Collected below are the transverse speed of sound, Poisson's ratio, density and bulk modulus of 7 crystals of space group Cm, obtained from PET-OMat-S calculations carried out with UPET.

| crystal | transverse speed of sound (km/s) | Poisson's ratio | density (g/cm³) | bulk modulus (GPa) |
|---|---|---|---|---|
| TiTa5C2N4 | 3.6 | 0.26 | 12.293 | 284.64 |
| Al6NiPt3Ru2 | 2.6 | 0.34 | 10.099 | 185.02 |
| Co2Ni3Cu2 | 3.0 | 0.31 | 9.024 | 179.68 |
| TaCo3Cu2 | 2.4 | 0.34 | 10.910 | 169.73 |
| Sc2FeBiO6 | 2.4 | 0.31 | 4.164 | 53.54 |
| Cd5Te2Se2S | 1.7 | 0.34 | 5.311 | 41.21 |
| Ge2Sn2TeSe3 | 1.6 | 0.29 | 5.544 | 29.57 |

The bulk modulus ranges from 29.57 GPa for Ge2Sn2TeSe3 to 284.64 GPa for TiTa5C2N4. The table shows a general tendency for the transverse speed of sound to rise with the bulk modulus, even if individual crystals depart from it. Counter to this trend, the bulk modulus of Al6NiPt3Ru2 (185.02 GPa) is higher than that of Co2Ni3Cu2 (179.68 GPa), and yet the transverse speed of sound of Al6NiPt3Ru2 (2.6 km/s) is lower than that of Co2Ni3Cu2 (3.0 km/s).